This report covers 13 crystals of space group R-3m. For each of them I calculated the linear thermal expansion coefficient at 300 K and elastic constant C13 with PET-OMAD-S in UPET, and the table gives the values.

| crystal | linear thermal expansion at 300 K (×10⁻⁶/K) | C13 (GPa) |
|---|---|---|
| Sc2AlInN4 | 9.3 | 102 |
| Sc2GaInN4 | 9.5 | 100 |
| LuOF | 11.5 | 87 |
| CdCN2 | 10.0 | 77 |
| AlAg | 17.4 | 71 |
| NaTiS2 | 15.6 | 39 |
| Ca2NCl | 16.2 | 33 |
| LiCoSe2 | 24.2 | 28 |
| LuTlTe2 | 14.1 | 28 |
| CaGe2 | 12.9 | 26 |
| CsBiSe2 | 24.3 | 24 |
| KYTe2 | 19.6 | 18 |
| Ba2SbCl | 26.8 | 15 |

On the whole, a smaller linear thermal expansion coefficient at 300 K is mostly found in the crystals whose elastic constant C13 is higher. The trend fails for AlAg and CaGe2. AlAg leads in elastic constant C13, 71 GPa to 26 GPa, and yet its linear thermal expansion coefficient at 300 K of 17.4 ×10⁻⁶/K is larger than the 12.9 ×10⁻⁶/K of CaGe2. Sc2AlInN4 comes out with the highest elastic constant C13 in the table, 102 GPa, while the lowest elastic constant C13, 15 GPa, belongs to Ba2SbCl. Averaged over the 4 crystals that contain nitrogen, the elastic constant C13 is 78 GPa. For the rest it is 37 GPa.